### Calculated work function and density of states near the Fermi level for films with (100) faces that contain silicon

The table lists work function and density of states near the Fermi level for 9 films with (100) faces that contain silicon. I calculated every value with LDA, running CP2K. The crystal structures were relaxed with PBEsol before these calculations.

```
crystal,crystal structure,film,work function (eV),DOS within 0.2 eV of the Fermi level (states/eV per atom)
TiCoSi(100),Pnma,12.1 Å,4.93,0.9
LaCoSi(100),P4/nmm,6.0 Å,3.13,0.9
ZrCoNiSi2(100),I-4m2,7.4 Å,4.60,0.8
Ni4SiGe(100),Pmn2_1,7.5 Å,5.03,0.7
TiSi2(100),Fddd,3.6 Å,4.11,0.7
TiMoSi2(100),Imm2,6.2 Å,4.05,0.6
CaSi(100),Cmcm,11.2 Å,3.57,0.5
Ni2SiGe(100),Pmn2_1,5.0 Å,4.60,0.5
SiGe2C(100),Pmn2_1,6.2 Å,4.47,0.2
```

No clear link shows up between the work function and the density of states near the Fermi level in this set. The 3 crystals that contain cobalt have a mean density of states near the Fermi level of 0.9 states/eV per atom, and the others one of 0.5 states/eV per atom.